The table below lists the transverse speed of sound and bulk modulus of 13 crystals that contain cadmium, calculated with MACE-MPA-0 in MACE.

| crystal | structure | transverse speed of sound (km/s) | bulk modulus (GPa) |
|---|---|---|---|
| Mn2CdTe3 | P-6m2 | 1.4 | 41.3 |
| SrHfZnCd3Sb4 | Pm | 1.4 | 45.6 |
| CdHgTeSe | P3m1 | 1.4 | 36.6 |
| CaLa2CdAg4 | P4/mmm | 1.4 | 47.9 |
| CsCdBr3 | cubic perovskite | 1.6 | 23.4 |
| BeCd4Se5 | I-4 | 1.8 | 45.4 |
| Zn2CdO3 | P6_3mc | 2.3 | 110.7 |
| Mg2ZnCdSe4 | R-3m | 2.3 | 63.5 |
| Mg2ZnCdSeS3 | Amm2 | 2.4 | 52.7 |
| Mg2ZnCdS4 | Pm | 2.5 | 56.5 |
| MgZn8CdO10 | P3m1 | 2.6 | 121.6 |
| ZnCdSn4O10 | Amm2 | 2.7 | 130.7 |
| Sc4ZnCdO8 | F-43m | 3.6 | 143.9 |

- If the crystals are compared in pairs, the one with the higher transverse speed of sound usually also has the higher bulk modulus.
- CsCdBr3 and SrHfZnCd3Sb4 go against this tendency. The transverse speed of sound is higher for CsCdBr3 (1.6 km/s) than for SrHfZnCd3Sb4 (1.4 km/s), whereas the bulk modulus of CsCdBr3, 23.4 GPa, is lower than that of SrHfZnCd3Sb4, 45.6 GPa.
- For the 4 crystals that contain oxygen, the mean transverse speed of sound comes to 2.8 km/s. For all other crystals it is 1.8 km/s.